For 6 crystals of three elements, the table gives the effective electron mass, formation energy and minimum direct gap as calculated with PBEsol in Quantum ESPRESSO 7.5. The column of mean atomic mass is derived from the formula and is not a result of the calculations.

| crystal | structure | electron mass (mₑ) | mean atomic mass (u) | formation energy (eV/atom) | minimum direct gap (eV) |
|---|---|---|---|---|---|
| Ta2Te2O9 | Fdd2 | 0.9 | 58.55 | −1.9606 | 3.06 |
| TlTcO4 | I4_1/a | 1.2 | 60.90 | −1.3835 | 2.22 |
| Cs2PtF6 | P-3m1 | 3.4 | 63.88 | −2.1929 | 2.65 |
| Si2PbN4 | P2_1/m | 0.4 | 45.63 | −0.3761 | 0.98 |
| TiZnN2 | I-42d | 0.7 | 35.32 | −0.9589 | 2.51 |
| NaAuO | Cmme | 0.9 | 78.65 | −0.7092 | 1.71 |

Crystals with a higher formation energy mostly have a smaller effective electron mass. Compare TlTcO4 with Ta2Te2O9: the formation energy is −1.3835 eV/atom and −1.9606 eV/atom, so TlTcO4 has the higher formation energy. The effective electron mass of TlTcO4 (1.2 mₑ) is nevertheless larger than that of Ta2Te2O9 (0.9 mₑ). In the table, Cs2PtF6 has the largest effective electron mass, at 3.4 mₑ, and Si2PbN4 has the smallest effective electron mass, at 0.4 mₑ.